**Results for crystals of space group R-3m: Fermi velocity, mean nearest-neighbour distance and density**

The Fermi velocity, mean nearest-neighbour distance and density reported here for 16 crystals of space group R-3m are calculated values. They were obtained with CP2K, using PBE. Unlike the other columns, the mean atomic mass is not obtained from the calculations but from the formula of each crystal.

```
crystal  mean Fermi velocity (×10⁵ m/s)  mean nearest-neighbour distance (Å)  density (g/cm³)  mean atomic mass (u)
NbW                                 4.9                                2.810            13.16                 138.4
WMo3                                7.5                                2.737            12.37                 117.9
NbVC2                               4.7                                2.143             6.88                  42.0
Cd3Pb                              10.1                                3.151             8.68                 136.1
BaZrS2                              3.9                                2.785             5.10                  73.2
AuPd                                4.9                                2.858            15.14                 151.7
NbMo                                5.8                                2.745             8.98                  94.4
SrZrSb2                             5.8                                3.065             5.69                 105.6
YTaS2                               4.0                                2.590             7.65                  83.5
NaTiS2                              2.9                                2.570             3.07                  33.7
ZrHf                                4.5                                3.190             9.75                 134.9
MgZrAs2                             5.7                                2.769             5.14                  66.3
PdBi                                8.7                                2.929            11.28                 157.7
ZnHg                               13.3                                2.871            10.30                 133.0
ZrTiGe2                             3.9                                2.645             6.18                  71.1
NbRu                                4.2                                2.788             9.97                  97.0
```

The highest density in the table is found for AuPd, at 15.14 g/cm³, and the lowest for NaTiS2, at 3.07 g/cm³. The densities and mean atomic masses in the table are broadly correlated: crystals with a higher density mostly show a higher mean atomic mass.

Counter to this tendency, the mean atomic mass of WMo3 (117.9 u) is lower than that of Cd3Pb (136.1 u), even though the density of WMo3 is higher (12.37 g/cm³ vs 8.68 g/cm³). Since density is the mean atomic mass divided by the volume per atom, the lower density of Cd3Pb relative to WMo3 results from the larger volume taken up by its atoms (26.05 Å³ against 15.83 Å³), despite their greater mass. A further exception is found for NbVC2 and BaZrS2: NbVC2 has the higher density of the two (6.88 g/cm³ against 5.10 g/cm³), yet its mean atomic mass (42.0 u) is lower than that of BaZrS2 (73.2 u). The lower density of BaZrS2 compared with NbVC2, despite its heavier atoms, is explained by its larger volume per atom, 23.81 Å³ against 10.13 Å³. The 3 crystals that contain sulfur have a mean density of 5.27 g/cm³, whereas the mean for the remaining crystals is 9.50 g/cm³. It is known that PBE usually yields slightly larger volumes than measured. The resulting densities are therefore slightly too low.